### Minimum direct gap and ionisation energy computed for a set of films with (110) faces that contain oxygen

The table lists 12 films with (110) faces that contain oxygen with their minimum direct gap and ionisation energy. We calculated these values with PBE, using VASP 6.6.1. Before computing these properties, we relaxed each structure with PBEsol.

```
crystal        crystal structure                     film  minimum direct gap (eV)  ionisation energy (eV)
BeO(110)                P4_2/mnm                   14.7 Å                    5.473                     7.1
SiO2(110)                 C222_1                    4.3 Å                    5.449                     8.4
Mg2P2O7(110)                C2/m                   15.0 Å                    5.054                     7.3
ScPO4(110)              I4_1/amd                    4.7 Å                    4.227                     7.8
Lu2Si2O7(110)               C2/m                    5.3 Å                    3.647                     6.4
ZrO2(110)               I4_1/amd                    8.5 Å                    3.637                     6.3
TiO2(110)               I4_1/amd                    5.3 Å                    2.873                     7.2
MgO(110)                       –  10 Å, Mg at the surface                    2.077                     4.6
Zn2SO(110)                P4/mmm                    4.7 Å                    1.994                     5.7
Mg5Zn2O7(110)                  –  10 Å, Zn at the surface                    1.323                     5.7
Cu4SeO(110)                P-43m                    6.6 Å                    0.945                     5.1
HfSiO4(110)                F-43m                    8.7 Å                    0.767                     5.9
```

Among these crystals, the ionisation energy is highest for SiO2(110) (8.4 eV). It is lowest for MgO(110) (4.6 eV). We observe a positive trend between the minimum direct gap and the ionisation energy. Exceptions may occur. MgO(110) and HfSiO4(110) run against this trend. MgO(110) has the larger minimum direct gap (2.077 eV against 0.767 eV). Yet its ionisation energy is lower (4.6 eV against 5.9 eV). The trend likewise fails for BeO(110) and ScPO4(110). With 5.473 eV against 4.227 eV, BeO(110) has the larger minimum direct gap. The ionisation energy of BeO(110) (7.1 eV) is still lower than that of ScPO4(110) (7.8 eV).